## Table of maximum zone-centre phonon frequency without LO shift and band gap for crystals of three elements

For 12 crystals of three elements, the maximum zone-centre phonon frequency without LO shift and band gap were calculated with r2SCAN using the unnamed code and are given below.

```
crystal            max. phonon at Γ, no LO shift (cm⁻¹)  band gap (eV)
ThNa2F6 (P-62m)                                     461           7.32
ZrSiO4 (Cmmm)                                       856           1.96
Al3Ga2As5 (I-4m2)                                   394           1.62
ScAgS2 (R3m)                                        367           1.54
AlIn4As5 (R3m)                                      359           0.42
Si5GeSn2 (Cmm2)                                     454           0.40
HfNbC2 (I4_1/amd)                                   616           0.00
MnFeF6 (R-3)                                        591           0.00
MnFe2Pt5 (I4/mmm)                                   234           0.00
Ti2MoN3 (I4/mmm)                                    603           0.00
Co2RuMo (P4/mmm)                                    239           0.00
Mn4Co3Ni (P4/mmm)                                   315           0.00
```

With 856 cm⁻¹, the maximum zone-centre phonon frequency without LO shift of ZrSiO4 is the highest in the table. That of MnFe2Pt5, 234 cm⁻¹, is the lowest. In the present data, the maximum zone-centre phonon frequency without LO shift and the band gap are not related in any evident way. Nearly equal maximum zone-centre phonon frequency without LO shift (461 cm⁻¹ for ThNa2F6, 454 cm⁻¹ for Si5GeSn2) does not imply similar band gap here, as the values of 7.32 eV and 0.40 eV show.